Each of the 9 point defects in crystals that contain selenium in this table comes with its outward shift of the neighbours, density of states near the Fermi level, maximum shift of a host atom and defect formation energy, as calculated with PBE+D3(BJ) in GPAW.

| crystal | crystal structure | defect | mean outward shift of neighbours (Å) | DOS within 0.4 eV of the Fermi level (states/eV per atom) | max. shift of a host atom (Å) | defect formation energy (eV) |
|---|---|---|---|---|---|---|
| TaSnSe4 | P2/m | Se vacancy (next to 2 Sn and 1 Ta), cell of 23 atoms | 0.0 | 0.287 | 0.5 | 1.054 |
| HfTi4Se10 | P-3m1 | Se vacancy (site 2 of 5), cell of 44 atoms | 0.3 | 0.374 | 0.3 | 2.409 |
| TiSn3Se8 | P2/m | Sn vacancy (site 1 of 2), cell of 23 atoms | 0.0 | 0.415 | 0.6 | 2.838 |
| Zr2TeSeS2 | P3m1 | Se-on-Te antisite, cell of 24 atoms | -0.1 | 0.443 | 0.2 | -0.695 |
| TaVSe4 | P-6m2 | V-on-Ta antisite, −0.8% biaxial strain in the (0001) plane, cell of 24 atoms | -0.1 | 0.540 | 0.1 | 0.332 |
| TaWMo2Se8 | Pmm2 | Mo vacancy (site 2 of 2), cell of 23 atoms | 0.0 | 0.614 | 0.1 | 5.290 |
| TaVW2Se8 | Pmm2 | W vacancy (site 1 of 2), cell of 23 atoms | 0.0 | 0.624 | 0.1 | 4.674 |
| TaMoSeS3 | P3m1 | Mo vacancy, cell of 23 atoms | 0.0 | 0.629 | 0.1 | 5.780 |
| NbSnSe4 | P-3m1 | Sn vacancy, cell of 23 atoms | -0.1 | 0.666 | 0.1 | 3.598 |

The Sn vacancy in NbSnSe4 has the highest density of states near the Fermi level in the table, at 0.666 states/eV per atom, and the Se vacancy in TaSnSe4 the lowest, at 0.287 states/eV per atom. Look down the table and a trend appears: crystals whose density of states near the Fermi level is higher usually have a maximum shift of a host atom that is smaller. Not every crystal fits. The Sn vacancy in TiSn3Se8 has a density of states near the Fermi level of 0.415 states/eV per atom and the Se vacancy in TaSnSe4 one of 0.287 states/eV per atom, so the density of states near the Fermi level of the Sn vacancy in TiSn3Se8 is higher. Yet the maximum shift of a host atom of the Sn vacancy in TiSn3Se8 is larger: 0.6 Å against 0.5 Å. These are neutral defects, and any atom added or removed is exchanged with its pure element.